### Crystals that contain manganese and their Young's modulus, maximum zone-centre phonon frequency without LO shift and elastic constant C33

The table contains 12 crystals that contain manganese. For each crystal it shows the Young's modulus, maximum zone-centre phonon frequency without LO shift and elastic constant C33, calculated with PET-OMat-S in UPET.

| crystal | Young's modulus (GPa) | max. phonon at Γ, no LO shift (cm⁻¹) | C33 (GPa) |
|---|---|---|---|
| Mn3Au2PtSb3 (P3m1) | 51 | 174.4 | 124 |
| NbMnSb2 (P-3m1) | 127 | 214.1 | 144 |
| Mn2ZnNi (P4/mmm) | 124 | 236.6 | 144 |
| MnNi6Pt5 (P4/mmm) | 211 | 254.5 | 232 |
| Mn3Ni3Sn2 (P4mm) | 149 | 261.6 | 170 |
| MnCo2Ni4Ru (P-4m2) | 214 | 265.8 | 222 |
| Mn5Co9 (P3m1) | 225 | 281.0 | 265 |
| Mn6SnBi (P-6m2) | 200 | 328.5 | 407 |
| Mn4SiGe3 (R3) | 204 | 377.8 | 231 |
| Cs4MnNi3F12 (R-3m) | 60 | 439.4 | 99 |
| Sr2MnPtO6 (P4/mmm) | 145 | 637.2 | 142 |
| SrMnFeAsO6 (R3) | 156 | 639.6 | 139 |

Crystals with a higher elastic constant C33 mostly have a higher Young's modulus as well. This is a tendency, not a strict rule. The tendency does not hold for Mn6SnBi and MnCo2Ni4Ru. For Mn6SnBi, the elastic constant C33 is 407 GPa and the Young's modulus is 200 GPa. For MnCo2Ni4Ru, they are 222 GPa and 214 GPa. So Mn6SnBi has the higher elastic constant C33 but the lower Young's modulus. Likewise, NbMnSb2 does not follow the tendency when set against SrMnFeAsO6. With 144 GPa, NbMnSb2 has the higher elastic constant C33, while SrMnFeAsO6 has 139 GPa. The Young's modulus of NbMnSb2, however, is lower: 127 GPa, where SrMnFeAsO6 has 156 GPa. The highest Young's modulus in the table belongs to Mn5Co9 (225 GPa), and the lowest to Mn3Au2PtSb3 (51 GPa).